For 11 films with (110) faces, the mean nearest-neighbour distance, electron affinity and band gap were calculated with PBE, using Quantum ESPRESSO 7.5. The table collects the results.

\begin{tabular}{lrrrrr}
\hline
crystal & crystal structure & film & mean nearest-neighbour distance (Å) & electron affinity (eV) & band gap (eV) \\
\hline
Ga2AsP(110) & Pmc2\_1 & 6.9 Å & 2.36 & 3.8 & 1.345 \\
In2SbAs(110) & – & 9 Å, As at the surface & 2.74 & 4.2 & 0.566 \\
AlAs(110) & zinc blende & 22.3 Å & 2.47 & 4.3 & 0.984 \\
NbCrO4(110) & I4\_1md & 9.4 Å & 1.90 & 5.2 & 0.795 \\
CdO(110) & zinc blende & 14.6 Å & 2.19 & 5.3 & 0.352 \\
SnSiO4(110) & I4\_1/amd & 9.3 Å & 1.74 & 6.1 & 1.770 \\
PbS(110) & rock salt & 4.2 Å & 2.73 & 3.0 & 1.781 \\
YSc2GaN4(110) & – & 10 Å, Ga at the surface & 2.16 & 4.5 & 0.260 \\
MgZnO2(110) & P4/mmm & 6.4 Å & 2.13 & 3.4 & 1.148 \\
Cs3K2Cl5(110) & P4/mmm & 11.5 Å & 3.37 & 1.2 & 4.207 \\
KAg3Se2(110) & C2/m & 8.5 Å & 2.64 & 3.1 & 1.883 \\
\hline
\end{tabular}

In general, the mean nearest-neighbour distance is smaller where the electron affinity is larger, though not in every case. Compare AlAs(110) with MgZnO2(110): a larger electron affinity for AlAs(110) (4.3 eV against 3.4 eV) comes with a larger mean nearest-neighbour distance (2.47 Å against 2.13 Å). The largest electron affinity belongs to SnSiO4(110) (6.1 eV), the smallest electron affinity to Cs3K2Cl5(110) (1.2 eV).